## Table of calculated distance to the site's neighbours, change in volume per atom and maximum gap near the Fermi level for point defects in crystals that contain arsenic

The following table summarizes the distance to the site's neighbours, change in volume per atom and maximum gap near the Fermi level calculated for 6 point defects in crystals that contain arsenic, where every calculation used PBE in GPAW.

| crystal | crystal structure | defect | mean distance to neighbours (Å) | change in volume (%) | max. gap near the Fermi level (eV) |
|---|---|---|---|---|---|
| Al2AsP | P-4m2 | 12.5% Ge | 2.490 | 1.100 | 1.12 |
| LiBeAs | P4/nmm | Se-doped, cell of 24 atoms | 2.470 | 1.094 | 0.91 |
| AlAs | wurtzite | S-doped, cell of 36 atoms | 2.478 | -0.220 | 1.42 |
| Al3SbAs2 | I-4m2 | S-doped, cell of 30 atoms | 2.470 | -2.610 | 1.20 |
| Al5AsP4 | R3m | C-doped, cell of 30 atoms | 2.017 | -3.541 | 1.18 |
| FeAs2 | Pnnm | 25% P | 2.317 | -4.157 | 0.22 |

Across the table, the distance to the site's neighbours generally follows the change in volume per atom: where the change in volume per atom is larger, the distance to the site's neighbours is usually larger too. For Se-doped LiBeAs and S-doped AlAs the tendency does not hold. With 1.094 %, the change in volume per atom of Se-doped LiBeAs is larger than the -0.220 % of S-doped AlAs, yet its distance to the site's neighbours, 2.470 Å, is smaller than 2.478 Å. Of all entries, Al2AsP with 12.5% Ge shows the largest distance to the site's neighbours, 2.490 Å, and C-doped Al5AsP4 the smallest, 2.017 Å.